Chlorine vacancies: defect formation energy, gap between filled and empty levels and maximum atomic spin moment

We calculated the defect formation energy, gap between filled and empty levels and maximum atomic spin moment of 8 chlorine vacancies with PBEsol, using the unnamed code, and collected the results in the table below.

```
crystal,crystal structure,defect,defect formation energy (eV),gap between filled and empty levels (eV),max. spin moment of an atom (μB)
KCl,Immm,"Cl vacancy, −1% biaxial strain in the (110) plane, cell of 31 atoms",4.479,0.3,0.016
ThCs2Cl6,P-3m1,"Cl vacancy, cell of 26 atoms",4.354,0.4,0.250
PbClF,Pmmn,"Cl vacancy, −2% biaxial strain in the (100) plane, cell of 23 atoms",3.510,0.2,0.027
Cu2WP2Cl2,–,"Cl vacancy, sheet, cell of 27 atoms",3.001,0.1,0.261
Rb3Cr2Cl9,P6_3/mmc,"Cl vacancy (5-fold site), cell of 27 atoms",2.309,0.5,3.154
Cs2PtCl3F3,Fmm2,"Cl vacancy (site 2 of 2), cell of 35 atoms",2.123,1.0,0.379
KClO3,P2_1/m,"Cl vacancy, cell of 39 atoms",1.583,1.1,0.274
CaCl2O4,–,"Cl vacancy, sheet, cell of 27 atoms",1.038,0.5,0.323
```

- For the defect formation energy, the range runs from 1.038 eV for the Cl vacancy in CaCl2O4 up to 4.479 eV for the Cl vacancy in KCl.
- There is a tendency for a larger maximum atomic spin moment to come with a lower defect formation energy, with some exceptions.
- One exception is the Cl vacancy in Rb3Cr2Cl9 compared with the Cl vacancy in KClO3: the Cl vacancy in Rb3Cr2Cl9 has the larger maximum atomic spin moment of the two (3.154 μB against 0.274 μB), yet its defect formation energy is higher (2.309 eV against 1.583 eV).